# The distance to the site's neighbours, maximum gap near the Fermi level and change in volume per atom of point defects in crystals that contain silicon

Using r2SCAN in the unnamed plane-wave code, I worked out the distance to the site's neighbours, maximum gap near the Fermi level and change in volume per atom for 6 point defects in crystals that contain silicon, and these calculated values make up the table below.

```
crystal    crystal structure                      defect  mean distance to neighbours (Å)  max. gap near the Fermi level (eV)  change in volume (%)
Si5GeN8                  I-4                      10% Al                             1.88                               3.836                 1.488
Si5Ge7Sn2               Imm2  In-doped, cell of 28 atoms                             2.61                               0.328                 1.939
Si3N4                   P31c  Nb-doped, cell of 56 atoms                             1.97                               2.602                 2.119
SiN2                    Pa-3  Tl-doped, cell of 48 atoms                             2.15                               4.492                 4.045
SiGeO4                C222_1   P-doped, cell of 24 atoms                             2.24                               1.967                 7.404
SiO2                  rutile                      25% Se                             1.98                               2.343                12.035
```

The maximum gap near the Fermi level ranges from 0.328 eV for In-doped Si5Ge7Sn2 up to 4.492 eV for Tl-doped SiN2. There is a general tendency for the distance to the site's neighbours to be smaller where the maximum gap near the Fermi level is larger. Tl-doped SiN2 and Nb-doped Si3N4 are a case where the tendency fails, since Tl-doped SiN2 has the larger maximum gap near the Fermi level (4.492 eV compared with 2.602 eV) but a distance to the site's neighbours that is larger (2.15 Å compared with 1.97 Å). Taking the 3 crystals that contain nitrogen on their own gives a mean maximum gap near the Fermi level of 3.643 eV, while the rest of the table averages 1.546 eV.